For 12 crystals of space group P4/mmm I computed the density and mean nearest-neighbour distance using LDA as implemented in GPAW 26.7.0. The values are collected below. The column with mean atomic mass is taken from the formula, not from any calculation.

| crystal | density (g/cm³) | mean atomic mass (u) | mean nearest-neighbour distance (Å) |
|---|---|---|---|
| Al2RuOs | 10.99 | 86.32 | 2.5681 |
| ZrHfN2 | 10.93 | 74.43 | 2.2428 |
| Mn9Fe2Pt | 10.65 | 66.77 | 2.4048 |
| Y2CdHg | 8.52 | 122.70 | 3.1441 |
| CoRuSi2 | 7.98 | 54.04 | 2.4209 |
| BiSe3 | 7.53 | 111.47 | 2.7269 |
| InHgS | 7.44 | 115.82 | 2.6902 |
| La2ScFeO6 | 6.78 | 47.46 | 2.0596 |
| Y6AlPbC2 | 5.96 | 79.16 | 2.5915 |
| Ca2ScTaO6 | 5.40 | 40.21 | 2.0782 |
| TiAl5Rh | 4.37 | 40.81 | 2.5526 |
| CsLiBr2 | 3.48 | 74.91 | 3.2881 |

Crystals with a larger mean nearest-neighbour distance mostly have a higher mean atomic mass as well, though not without exceptions. Compare TiAl5Rh with ZrHfN2: the first has the larger mean nearest-neighbour distance (2.5526 Å against 2.2428 Å) and still the lower mean atomic mass (40.81 u against 74.43 u). Another case that does not fit is CsLiBr2 compared with InHgS. The mean nearest-neighbour distance of CsLiBr2 is larger (3.2881 Å for CsLiBr2, 2.6902 Å for InHgS), while its mean atomic mass is lower (74.91 u for CsLiBr2, 115.82 u for InHgS). I note that Al2RuOs and TiAl5Rh share nearly the same mean nearest-neighbour distance (2.5681 Å, 2.5526 Å) but differ clearly in mean atomic mass (86.32 u, 40.81 u).